For 11 crystals that contain ruthenium, the table gives the volume per atom and formation energy as calculated in VASP 6.6.1 at the TM level. No calculation is needed for the mean atomic mass, since the formula determines it.

| crystal | structure | mean atomic mass (u) | volume per atom (Å³) | formation energy (eV/atom) |
|---|---|---|---|---|
| Al2Ru | Fddd | 51.68 | 13.668 | -0.700 |
| Al3GaRu2 | C2 | 58.80 | 13.704 | -0.662 |
| AlGaRu | Fdd2 | 65.92 | 13.729 | -0.630 |
| AlGa3Ru2 | C2 | 73.05 | 13.833 | -0.575 |
| NbPtRu2 | P4/mmm | 122.53 | 14.679 | -0.413 |
| Al5Ru | I4/mcm | 39.33 | 16.215 | -0.265 |
| TaRu3 | Cu3Au type | 121.04 | 14.511 | -0.179 |
| IrRuWMo | Pmmm | 143.27 | 14.697 | -0.126 |
| Fe2RuSn | F-43m | 82.87 | 13.981 | -0.056 |
| IrRu | C2/m | 146.64 | 13.797 | -0.033 |
| Pd3Ru | Cu3Au type | 105.08 | 14.381 | 0.204 |

There is a tendency for the mean atomic mass to be higher when the formation energy is higher. Al5Ru and AlGaRu run counter to this tendency. The formation energy of Al5Ru (-0.265 eV/atom) exceeds that of AlGaRu (-0.630 eV/atom), whereas the mean atomic mass of Al5Ru (39.33 u) is lower than that of AlGaRu (65.92 u). The same happens with Fe2RuSn and NbPtRu2: Fe2RuSn has the higher formation energy, -0.056 eV/atom versus -0.413 eV/atom, while its mean atomic mass, 82.87 u, is lower than that of NbPtRu2, 122.53 u. Pd3Ru has the highest formation energy in the table, 0.204 eV/atom, and Al2Ru has the lowest formation energy, -0.700 eV/atom.